## Films with (11-20) faces: electron affinity, minimum direct gap and ionisation energy

Listed below are 12 films with (11-20) faces. Their electron affinity, minimum direct gap and ionisation energy were calculated in the unnamed plane-wave code with r2SCAN+D4. Prior structure relaxation: r2SCAN.

```
crystal            crystal structure    film  electron affinity (eV)  minimum direct gap (eV)  ionisation energy (eV)
CaSb2O6(11-20)                 P-31m  10.6 Å                     5.0                      2.5                     7.5
Be4CdSe2S3(11-20)                R3m   7.2 Å                     3.1                      3.2                     6.3
MgZnSe2(11-20)                  P3m1   6.2 Å                     3.2                      3.1                     6.2
Zn2BeSe2S(11-20)                P3m1   5.7 Å                     3.6                      2.8                     6.2
ZnSe(11-20)                 wurtzite   8.1 Å                     3.4                      2.7                     6.1
ZnHgTeSe(11-20)                 P3m1   8.5 Å                     4.0                      1.5                     5.5
Al2In2P3N(11-20)                P3m1   9.6 Å                     4.3                      1.1                     5.5
Cd3SeS2(11-20)                 P-3m1   7.7 Å                     4.7                      0.6                     5.4
MgS2(11-20)                     R-3m  21.9 Å                     3.9                      1.5                     5.3
HgZnTe2(11-20)                   R3m   6.7 Å                     3.9                      1.4                     5.3
GaInAs2(11-20)                   R3m   6.2 Å                     4.6                      0.9                     5.2
GaInBiAs(11-20)                  R3m  11.0 Å                     4.0                      0.6                     4.6
```

- Ionisation energy ranges from 4.6 eV for GaInBiAs(11-20) to 7.5 eV for CaSb2O6(11-20).
- Mostly, a crystal with a larger minimum direct gap also has a higher ionisation energy.
- Against the trend, MgZnSe2(11-20) has a larger minimum direct gap than CaSb2O6(11-20), 3.1 eV against 2.5 eV, while its ionisation energy of 6.2 eV is lower than the 7.5 eV of CaSb2O6(11-20).
- The 3 crystals that contain indium have a mean ionisation energy of 5.1 eV, the others 6.0 eV.